Table: maximum atomic spin moments for crystals of two elements

Below are 12 crystals of two elements with their maximum atomic spin moments. The values were calculated with HSE06, using VASP. Structure relaxation was done earlier, with PBE. Unlike the other columns, the mean atomic mass follows directly from the formula.

```
crystal	structure	max. spin moment of an atom (μB)	mean atomic mass (u)
HoS	rock salt	3.9	98.5
Cr5Te8	P-3m1	3.6	98.5
FePb	P2_13	3.1	131.5
NdO	P6_3/mmc	3.1	80.1
NdO	rock salt	3.1	80.1
FeSi	rock salt	3.0	42.0
VF2	rutile	2.7	29.6
Co3O4	Fd-3m	2.7	34.4
NiF2	rutile	1.8	32.2
NiO	zinc blende	1.7	37.3
MnSi	P2_13	1.3	41.5
CoGe	CsCl type	1.2	65.8
```

Crystals with a higher mean atomic mass mostly have a larger maximum atomic spin moment as well, though not without exceptions. An exception is CoGe: its mean atomic mass is higher than that of VF2 (65.8 u against 29.6 u), yet its maximum atomic spin moment is smaller (1.2 μB against 2.7 μB). With mean atomic masses of 42.0 u and 41.5 u, FeSi and MnSi are close in mean atomic mass, yet their maximum atomic spin moments of 3.0 μB and 1.3 μB are not.